Films with (001) faces: work function and density of states near the Fermi level

Values of work function and density of states near the Fermi level are given for 8 films with (001) faces. All were obtained from PBEsol calculations performed with SIESTA. The crystal structures were relaxed beforehand with r2SCAN, a different method from the one used for these values.

\begin{tabular}{lrrrr}
\hline
crystal & crystal structure & film & work function (eV) & DOS within 0.2 eV of the Fermi level (states/eV per atom) \\
\hline
BaPtGe(001) & P2\_13 & 10.1 Å & 2.5 & 0.53 \\
CoWP(001) & Pnma & 13.4 Å & 4.1 & 0.64 \\
TaNi3(001) & Pmmn & 13.5 Å & 4.2 & 0.62 \\
YC2(001) & I4/mmm & 6.1 Å & 4.3 & 0.29 \\
CoNiB2(001) & P2\_1/m & 5.3 Å & 4.4 & 0.70 \\
HfTa2Ge6(001) & C222 & 6.8 Å & 4.4 & 0.73 \\
NbPt8(001) & I4/mmm & 7.8 Å & 5.1 & 1.10 \\
Ni3Se4(001) & C2/m & 5.3 Å & 5.3 & 0.81 \\
\hline
\end{tabular}

The density of states near the Fermi level and the work function tend to increase together across the table. CoWP(001) departs from this tendency: its density of states near the Fermi level is higher than that of YC2(001) (0.64 states/eV per atom against 0.29 states/eV per atom), yet its work function is smaller (4.1 eV against 4.3 eV). Of the crystals listed, NbPt8(001) has the highest density of states near the Fermi level (1.10 states/eV per atom) and YC2(001) the lowest (0.29 states/eV per atom).